This table collects calculated values for 9 crystals of two elements. The properties shown are Fermi velocity and density, and every value comes from PBE calculations in Quantum ESPRESSO.

\begin{tabular}{lrrr}
\hline
crystal & structure & mean Fermi velocity (×10⁵ m/s) & density (g/cm³) \\
\hline
VSi & zinc blende & 1.6 & 3.1 \\
Ti3Nb & Amm2 & 2.7 & 5.6 \\
NiCu & Cmmm & 3.2 & 8.9 \\
TiCu & R-3m & 3.3 & 6.4 \\
MoP & I4\_1md & 3.9 & 7.2 \\
IrO2 & fluorite & 4.6 & 12.3 \\
NbW & R-3m & 4.8 & 13.1 \\
CuPt & WC type & 7.2 & 15.3 \\
LaBi3 & Cu3Au type & 7.9 & 10.0 \\
\hline
\end{tabular}

The crystal with the highest Fermi velocity is LaBi3 (7.9 ×10⁵ m/s), and the one with the lowest Fermi velocity is VSi (1.6 ×10⁵ m/s). As a rule, crystals with a higher density also have a higher Fermi velocity, though the rule does not hold in every case. We can see an exception when we compare NbW with LaBi3. NbW has the higher density (13.1 g/cm³ against 10.0 g/cm³), and yet its Fermi velocity of 4.8 ×10⁵ m/s is lower than the 7.9 ×10⁵ m/s of LaBi3.